The substitution energy and maximum atomic spin moment of point defects in crystals that contain chromium

The table below lists the substitution energy and maximum atomic spin moment of 9 point defects in crystals that contain chromium, all calculated with PBE in GPAW 26.7.0.

\begin{tabular}{lrrrr}
\hline
crystal & crystal structure & defect & substitution energy (eV) & max. spin moment of an atom (μB) \\
\hline
CrTe & rock salt & Fe-doped, cell of 32 atoms & 0.759 & 3.44 \\
NaCrSe2 & R-3m & V-doped, cell of 28 atoms & -0.073 & 2.83 \\
Mn2CrO6 & – & Fe-doped, sheet, cell of 36 atoms & 2.059 & 2.80 \\
Cr4AlCuS8 & F-43m & Sb-doped, cell of 28 atoms & 2.590 & 2.75 \\
Cr2CuSe4 & spinel & In-doped, cell of 28 atoms & -0.417 & 2.74 \\
CrCl3 & – & Mg-doped, sheet, cell of 32 atoms & -0.853 & 2.71 \\
TiCrCo4 & F-43m & W-doped, cell of 24 atoms & 1.037 & 2.28 \\
TiCrO4 & Cmmm & In-doped, cell of 24 atoms & 5.643 & 1.84 \\
CrH2 & fluorite & Zr-doped, cell of 24 atoms & -1.666 & 1.40 \\
\hline
\end{tabular}

Fe-doped CrTe has the largest maximum atomic spin moment in the table, at 3.44 μB, and Zr-doped CrH2 has the smallest maximum atomic spin moment, at 1.40 μB. In this table, the substitution energy shows no clear dependence on the maximum atomic spin moment. For Sb-doped Cr4AlCuS8 and Mg-doped CrCl3 the maximum atomic spin moment is nearly the same, 2.75 μB and 2.71 μB, whereas the substitution energy differs clearly: 2.590 eV for Sb-doped Cr4AlCuS8 and -0.853 eV for Mg-doped CrCl3.